## Calculated maximum zone-centre phonon frequency without LO shift and volume per atom: crystals with the rock-salt structure

Here 15 crystals with the rock-salt structure are listed with maximum zone-centre phonon frequency without LO shift and volume per atom. These values were calculated in MACE with MACE-MPA-0.

| crystal | max. phonon at Γ, no LO shift (cm⁻¹) | volume per atom (Å³) |
|---|---|---|
| CoH | 669 | 6.26 |
| VN | 234 | 8.43 |
| CuO | 207 | 9.44 |
| MgO | 330 | 9.64 |
| TiC | 461 | 10.17 |
| TaO | 313 | 11.09 |
| TiB | 479 | 11.38 |
| InN | 212 | 12.93 |
| HfGe | 162 | 19.88 |
| TmAs | 157 | 23.78 |
| YSb | 145 | 30.07 |
| KCl | 125 | 32.71 |
| RbCl | 98 | 37.01 |
| BaSe | 106 | 37.08 |
| LaBi | 100 | 37.18 |

A higher maximum zone-centre phonon frequency without LO shift mostly goes with a smaller volume per atom. This is a tendency, not a strict rule. The tendency fails for TiB and VN. The maximum zone-centre phonon frequency without LO shift is 479 cm⁻¹ for TiB and 234 cm⁻¹ for VN. The volume per atom is 11.38 Å³ for TiB and 8.43 Å³ for VN, so that of TiB is larger.

Another departure from the tendency involves TaO and CuO. Of the two, TaO has the higher maximum zone-centre phonon frequency without LO shift (313 cm⁻¹ versus 207 cm⁻¹). Its volume per atom is larger, however, with 11.09 Å³ versus 9.44 Å³ for CuO. The volume per atom is largest for LaBi (37.18 Å³). It is smallest for CoH (6.26 Å³). Crystals that contain oxygen number 3. Their volume per atom averages 10.06 Å³. The rest average 22.24 Å³.